# Density of states near the Fermi level and Fermi velocity for a set of crystals that contain nitrogen

Below you will find 14 crystals that contain nitrogen, together with their density of states near the Fermi level and Fermi velocity. These numbers were calculated using VASP and optB86b-vdW. Note for beginners: the structures were not relaxed with the same method. That step was done beforehand with PBEsol. The mean atomic mass in the table is not a result of the calculations. It follows directly from the chemical formula.

```
crystal,mean atomic mass (u),DOS within 0.2 eV of the Fermi level (states/eV per atom),mean Fermi velocity (×10⁵ m/s)
VN (rock salt),32.47,0.839,4.429
Ba2N (R-3m),96.22,0.645,2.770
WN (WC type),98.92,0.499,7.179
ZrSiN2 (P4/mmm),36.83,0.417,7.271
TiN (rock salt),30.94,0.414,7.114
ZrTiN2 (P4/mmm),41.78,0.411,7.348
TaN (rock salt),97.48,0.406,9.893
TaMoN2 (P-3m1),76.23,0.389,6.128
TiTaCN (R3m),63.71,0.331,6.752
ZrN (rock salt),52.62,0.329,10.250
Ti2CN (R-3m),30.44,0.328,6.034
ZrHfN2 (P4/mmm),74.43,0.309,10.093
HfMoN2 (P-6m2),75.61,0.270,2.406
NbN (NiAs type),53.46,0.198,4.704
```

The highest density of states near the Fermi level in this table is that of VN, 0.839 states/eV per atom, while the lowest is that of NbN, 0.198 states/eV per atom. If you compare the density of states near the Fermi level with the Fermi velocity, you will not find any clear pattern here.